Consider the following 12 point defects in crystals that contain titanium. Their maximum shift of a host atom, defect formation energy and outward shift of the neighbours were calculated using UPET at the PET-MAD-S 1.6 level, and the results are given in the table.

| crystal | crystal structure | defect | max. shift of a host atom (Å) | defect formation energy (eV) | mean outward shift of neighbours (Å) |
|---|---|---|---|---|---|
| Ti3TaSi2Ge2 | Pmmm | Ti-on-Ta antisite, cell of 32 atoms | 0.03 | -0.9 | 0.0 |
| Ti3Pd3Pt2Si8 | Pm | Pt-on-Pd antisite (6-fold site), cell of 32 atoms | 0.11 | -0.4 | 0.0 |
| TiTaC | P3m1 | Ti-on-Ta antisite, cell of 27 atoms | 0.01 | -0.1 | 0.0 |
| Zr2HfTiN4 | P2/m | Ti-on-Hf antisite, cell of 32 atoms | 0.06 | 0.1 | 0.0 |
| Ti3Al8W | Amm2 | W-on-Ti antisite (site 1 of 3), cell of 36 atoms | 0.03 | 1.3 | 0.0 |
| HfTi2NbSi8 | Pm | Si vacancy (site 7 of 8), cell of 23 atoms | 0.10 | 1.4 | 0.0 |
| Hf3Ti2N5 | R-3m | Hf vacancy (site 1 of 2), cell of 39 atoms | 0.10 | 2.0 | 0.1 |
| ZrHfTiN3 | Imm2 | Ti vacancy, cell of 29 atoms | 0.14 | 2.1 | 0.1 |
| TiNb2Mo2N5 | P3m1 | Nb vacancy (site 1 of 2), cell of 39 atoms | 0.27 | 2.5 | 0.1 |
| ZrTiSi2 | Pmc2_1 | Ti vacancy, cell of 31 atoms | 0.06 | 3.2 | 0.0 |
| TiTaNbN3 | Pmm2 | Ta vacancy, cell of 23 atoms | 0.14 | 4.2 | 0.1 |
| PbTiO3 | P4mm | Pb vacancy, cell of 29 atoms | 0.59 | 4.5 | 0.2 |

No crystal in the table exceeds the maximum shift of a host atom of the Pb vacancy in PbTiO3, which is 0.59 Å, and none falls below that of the Ti-on-Ta antisite in TiTaC, which is 0.01 Å. The outward shift of the neighbours and the maximum shift of a host atom broadly rise together: the crystals with a larger outward shift of the neighbours are, for the most part, those with a larger maximum shift of a host atom. This does not hold for every pair. Although the outward shift of the neighbours of the Hf vacancy in Hf3Ti2N5 (0.1 Å) is larger than that of the Pt-on-Pd antisite in Ti3Pd3Pt2Si8 (0.0 Å), the maximum shift of a host atom of the Hf vacancy in Hf3Ti2N5 is smaller: 0.10 Å against 0.11 Å. All defects are taken as neutral, with energies referred to atoms exchanged with the pure elements.